# Crystals of four elements: band gap, effective electron mass and effective hole mass

We calculated the band gap, effective electron mass and effective hole mass of 8 crystals of four elements. The method was LDA, and the program was SIESTA. Before these calculations, all structures had been relaxed with PBEsol. The mean atomic mass is derived from the formula of each crystal. It is not an output of the calculations.

| crystal | structure | band gap (eV) | electron mass (mₑ) | mean atomic mass (u) | hole mass (mₑ) |
|---|---|---|---|---|---|
| Al2GaBN4 | I-42m | 3.0 | 0.4 | 23.82 | 0.6 |
| ScInSi2O7 | C2 | 3.5 | 0.5 | 29.81 | 2.4 |
| Y2TaNbO8 | Pnc2 | 2.9 | 1.1 | 48.30 | 2.8 |
| Al2In3SbP4 | Cm | 0.8 | 0.1 | 64.41 | 0.3 |
| Mg2Zn4Te3S3 | P3m1 | 0.7 | 0.2 | 65.76 | 0.3 |
| BaSrHf2O6 | Pmc2_1 | 3.5 | 0.5 | 67.79 | 1.2 |
| Zn2CdHgS4 | P3m1 | 0.7 | 0.1 | 71.50 | 0.3 |
| TaPb2PO6 | Amm2 | 0.5 | 0.4 | 72.23 | 0.8 |

Of the crystals listed, 4 contain oxygen. These have a mean band gap of 2.6 eV, compared with 1.3 eV for the remainder. There is an inverse tendency between mean atomic mass and band gap. Crystals with a higher mean atomic mass mostly show a smaller band gap. Compare BaSrHf2O6 with Y2TaNbO8. The mean atomic mass is 67.79 u for BaSrHf2O6 and 48.30 u for Y2TaNbO8. The band gap, however, is 3.5 eV for BaSrHf2O6 and 2.9 eV for Y2TaNbO8, so that of BaSrHf2O6 is larger. Band gaps calculated with LDA are usually smaller than measured ones.